This table gives calculated volume per atom and density for 11 crystals of space group I4mm. The calculations used PBEsol and were run in VASP. Unlike the other columns, the mean atomic mass needs no calculation. The formula gives it. A calculation like this says nothing about whether each crystal can be made. A few of them are known only on paper.

| crystal | volume per atom (Å³) | mean atomic mass (u) | density (g/cm³) |
|---|---|---|---|
| La2Sc2SiGe | 24.56 | 78.07 | 5.279 |
| In4Ag2Sn | 22.77 | 113.39 | 8.271 |
| ScVHg | 18.25 | 98.83 | 8.994 |
| GdIrSi3 | 16.96 | 86.75 | 8.495 |
| RuWO5 | 16.86 | 52.13 | 5.133 |
| Sr3NbInO7 | 14.42 | 48.55 | 5.590 |
| LaNdFeO4 | 13.49 | 57.57 | 7.087 |
| Y2Sc2InN5 | 12.81 | 45.26 | 5.865 |
| Ni6SiSe2 | 12.58 | 59.80 | 7.896 |
| Fe2Ni2Ru | 11.29 | 66.03 | 9.710 |
| Sc3Al3InN7 | 10.33 | 30.62 | 4.920 |

The volume per atom mostly goes up with the mean atomic mass. The tendency does not hold for Fe2Ni2Ru and Sr3NbInO7. With 66.03 u, Fe2Ni2Ru has a higher mean atomic mass than Sr3NbInO7 (48.55 u), while its volume per atom, 11.29 Å³, is smaller than that of Sr3NbInO7 (14.42 Å³). The largest volume per atom belongs to La2Sc2SiGe (24.56 Å³), the smallest volume per atom to Sc3Al3InN7 (10.33 Å³).